I have now computed density of states near the Fermi level, distance to the site's neighbours and change in volume per atom for 20 point defects in crystals that contain tungsten with PBE, running GPAW, and the results are collected in the following table.

```
crystal   crystal structure                      defect  DOS within 0.4 eV of the Fermi level (states/eV per atom)  mean distance to neighbours (Å)  change in volume (%)
W2MoN3               Pmn2_1                     16.7% O                                                       0.37                           2.2029                   4.9
WMoB4                 P-6m2                       25% V                                                       0.31                           2.2705                  -1.1
Al10WMo                P312                      10% Pb                                                       0.27                           2.9232                   7.0
HfW2            cubic Laves  Mo-doped, cell of 24 atoms                                                       0.48                           3.1716                  -1.1
CrWB8                  C2/m                     4.17% C                                                       0.14                           1.7529                  -0.5
WSi2                 I4/mmm                      20% Ti                                                       0.27                           2.6275                   0.6
WB2                P6_3/mmc                    12.5% Al                                                       0.41                           2.1563                  11.6
ZrW2            cubic Laves                    12.5% Sc                                                       0.54                           3.2039                  -0.1
TiAl4W                I-4m2  Hf-doped, cell of 24 atoms                                                       0.59                           2.8619                   1.6
W                       bcc                    12.5% Nb                                                       0.43                           2.7663                   1.2
WGe2                 I4/mmm                      20% Ta                                                       0.32                           2.7589                   1.3
WMoN2              P6_3/mmc                    12.5% Sn                                                       0.42                           2.3078                   2.0
HfWN2                 P-6m2                      25% Zr                                                       0.18                           2.3635                   0.2
TaWMo2              Heusler  Nb-doped, cell of 32 atoms                                                       0.49                           2.7929                   0.4
Al5CuWMo             P4/mmm  Hf-doped, cell of 32 atoms                                                       0.27                           2.7788                   1.7
Al12W                  Im-3  Mo-doped, cell of 52 atoms                                                       0.33                           2.7336                  -0.1
WSiGe                  Amm2                      25% Mn                                                       0.29                           2.6528                  -2.1
W5Si8Ge2               C2/m                      20% Ta                                                       0.23                           2.6768                   1.5
W2C                   P-31m   P-doped, cell of 27 atoms                                                       0.59                           2.3477                   4.0
VWC2                   Pmm2                     12.5% B                                                       0.71                           2.2056                   1.3
```

Of the crystals in the table, VWC2 with 12.5% B has the highest density of states near the Fermi level (0.71 states/eV per atom) and CrWB8 with 4.17% C the lowest density of states near the Fermi level (0.14 states/eV per atom). As far as these results go, there is no clear link between density of states near the Fermi level and distance to the site's neighbours. The mean density of states near the Fermi level differs between the two groups, at 0.26 states/eV per atom for the 3 crystals that contain silicon and 0.40 states/eV per atom for all others.